**Debye temperature, static permittivity and refractive index for a set of crystals of four elements**

Calculations with PBEsol in the unnamed plane-wave code gave the Debye temperature, static permittivity and refractive index of 12 crystals of four elements, which are collected in this table.

| crystal | elastic Debye temperature (K) | static relative permittivity | long-wavelength refractive index |
|---|---|---|---|
| Sc2GaIn2N5 (C2/m) | 614.8 | 60.7 | 3.101 |
| Mg2ZrTi3O10 (Cm) | 613.0 | 23.4 | 2.196 |
| ZrTiCo2As2 (P-4m2) | 473.3 | 28.8 | 4.324 |
| LuScV2O8 (I-4m2) | 468.6 | 15.8 | 2.191 |
| CaLa2SiO6 (R-3) | 443.7 | 24.6 | 2.175 |
| TiZn2PbO6 (R3) | 437.4 | 31.4 | 2.596 |
| Zn2GeSnO6 (R3) | 410.7 | 15.7 | 2.163 |
| La2HS2F (P-6m2) | 385.7 | 17.2 | 2.599 |
| La2HSe2F (P-6m2) | 339.6 | 16.3 | 2.725 |
| ZrSi3Ge2O12 (P1) | 313.3 | 5.8 | 1.693 |
| Mg2Zn2CdS5 (Imm2) | 307.8 | 8.2 | 2.293 |
| Mg2CdSeS2 (Cmc2_1) | 252.7 | 7.8 | 2.231 |

Crystals with a higher Debye temperature mostly had a higher static permittivity as well. Mg2ZrTi3O10 and TiZn2PbO6 went against this. With a Debye temperature of 613.0 K, Mg2ZrTi3O10 exceeded TiZn2PbO6, at 437.4 K, yet the static permittivity of Mg2ZrTi3O10 was 23.4 and thus lower than the 31.4 of TiZn2PbO6. The calculated Debye temperature was highest for Sc2GaIn2N5 (614.8 K) and lowest for Mg2CdSeS2 (252.7 K). A mean Debye temperature of 315.4 K was found for the 3 crystals that contain sulfur, compared with 457.2 K for the remaining ones. Sc2GaIn2N5 and Mg2ZrTi3O10 had nearly the same Debye temperature, 614.8 K and 613.0 K, but clearly different static permittivities, 60.7 and 23.4.